**Calculated density, lattice parameter a and minimum direct gap of crystals with the wurtzite structure**

Quantum ESPRESSO 7.5 calculations with PW91 give the density, lattice parameter a and minimum direct gap listed here for 10 crystals with the wurtzite structure. The atomic mass column is taken from the chemical formula alone.

| crystal | density (g/cm³) | a (Å) | mean atomic mass (u) | minimum direct gap (eV) |
|---|---|---|---|---|
| SiC | 3.17 | 3.09 | 20.0 | 4.0 |
| AlN | 3.20 | 3.13 | 20.5 | 4.0 |
| GaN | 5.93 | 3.22 | 41.9 | 1.7 |
| ZnO | 5.51 | 3.27 | 40.7 | 0.8 |
| BAs | 5.09 | 3.39 | 42.9 | 2.1 |
| AlAs | 3.60 | 4.04 | 51.0 | 1.7 |
| InP | 4.57 | 4.21 | 72.9 | 0.4 |
| CdSe | 5.38 | 4.37 | 95.7 | 0.5 |
| AlSb | 4.11 | 4.38 | 74.4 | 0.9 |
| CdTe | 5.53 | 4.66 | 120.0 | 0.6 |

The mean atomic mass and the minimum direct gap tend to move in opposite directions: a higher mean atomic mass mostly comes with a smaller minimum direct gap. AlAs does not fit this trend. Its mean atomic mass is higher than that of ZnO (51.0 u against 40.7 u), yet its minimum direct gap is larger (1.7 eV against 0.8 eV).